Below are PBEsol values of work function and density of states near the Fermi level for 6 films that contain molybdenum, obtained with GPAW 26.7.0 with local orbitals. The underlying crystal structures were obtained by relaxation with r2SCAN.

| crystal | crystal structure | film | work function (eV) | DOS within 0.2 eV of the Fermi level (states/eV per atom) |
|---|---|---|---|---|
| Nb2MoSi6(001) | C222 | 13.1 Å | 3.99 | 0.572 |
| MoAsP(010) | Cmc2_1 | 17.2 Å | 4.77 | 0.301 |
| LiMoC2(11-20) | R-3m | 9.2 Å | 4.62 | 0.385 |
| W2MoSi4Ge2(010) | C2/m | 9.1 Å | 4.49 | 0.494 |
| MoSiGe(010) | Fdd2 | 8.8 Å | 4.46 | 0.575 |
| WMoSi3Ge(010) | Amm2 | 6.8 Å | 4.38 | 0.743 |

- The density of states near the Fermi level is highest for WMoSi3Ge(010), at 0.743 states/eV per atom, and lowest for MoAsP(010), at 0.301 states/eV per atom.
- Crystals with a larger work function mostly have a lower density of states near the Fermi level.
- One departure: MoSiGe(010) exceeds Nb2MoSi6(001) in work function (4.46 eV against 3.99 eV), while its density of states near the Fermi level of 0.575 states/eV per atom is higher than the 0.572 states/eV per atom of Nb2MoSi6(001).
- Averaged over the 3 crystals that contain germanium, the density of states near the Fermi level is 0.604 states/eV per atom. The remaining crystals average 0.419 states/eV per atom.